**Calculated distance to the site's neighbours, maximum gap near the Fermi level, substitution energy and change in volume per atom for aluminium-doped crystals**

This section reports calculated distance to the site's neighbours, maximum gap near the Fermi level, substitution energy and change in volume per atom for 14 aluminium-doped crystals. All values come from PBE calculations carried out in VASP 6.6.1.

| crystal | crystal structure | defect | mean distance to neighbours (Å) | max. gap near the Fermi level (eV) | substitution energy (eV) | change in volume (%) |
|---|---|---|---|---|---|---|
| Zn2CdO3 | P3m1 | Al-doped, cell of 24 atoms | 1.8034 | 0.32 | -4.660 | -3.612 |
| MgZn4CdO6 | P3m1 | Al-doped, cell of 36 atoms | 1.8221 | 0.35 | -3.172 | -0.490 |
| ZnCdTe2 | P3m1 | Al-doped, cell of 36 atoms | 2.7319 | 0.55 | 0.804 | 1.224 |
| ZnCdSeS | Pmm2 | Al-doped, cell of 32 atoms | 2.3860 | 0.90 | 0.151 | -0.128 |
| SiPbC2 | P-4m2 | Al-doped, cell of 32 atoms | 2.0623 | 0.93 | 0.426 | 1.201 |
| In2CdO4 | spinel | Al-doped, cell of 28 atoms | 1.9914 | 0.93 | -3.088 | -3.474 |
| MgZnCd2Te4 | I-4 | Al-doped, cell of 32 atoms | 2.7366 | 0.97 | 0.886 | -0.132 |
| HfSiC2 | P3m1 | Al-doped, cell of 32 atoms | 2.0855 | 1.03 | 0.945 | 1.148 |
| Ga2CdSe4 | I-4 | Al-doped, cell of 35 atoms | 2.4588 | 1.27 | 0.490 | 0.073 |
| MgZn3O4 | Amm2 | Al-doped, cell of 32 atoms | 1.8126 | 1.44 | -2.755 | -0.210 |
| Zn5SeS4 | I-4 | Al-doped, cell of 30 atoms | 2.3113 | 1.77 | 0.967 | 1.687 |
| Si3GeO8 | P2/m | Al-doped, cell of 48 atoms | 1.8845 | 3.82 | -2.566 | -0.310 |
| BN | zinc blende | Al-doped, cell of 54 atoms | 1.7572 | 4.27 | 2.530 | 2.716 |
| CaMgF4 | I4_1md | Al-doped, cell of 24 atoms | 1.8734 | 5.86 | 4.443 | -3.070 |

There is a general tendency for the maximum gap near the Fermi level to be larger where the substitution energy is higher, although the pattern is not strict. One departure from the trend involves Al-doped ZnCdTe2 and Al-doped MgZn3O4. The substitution energy is 0.804 eV for Al-doped ZnCdTe2 and -2.755 eV for Al-doped MgZn3O4, whereas the maximum gap near the Fermi level is 0.55 eV and 1.44 eV respectively, so the maximum gap near the Fermi level of Al-doped ZnCdTe2 is smaller despite its higher substitution energy. Each defect is neutral, and the energies given correspond to exchange of atoms with the pure elements.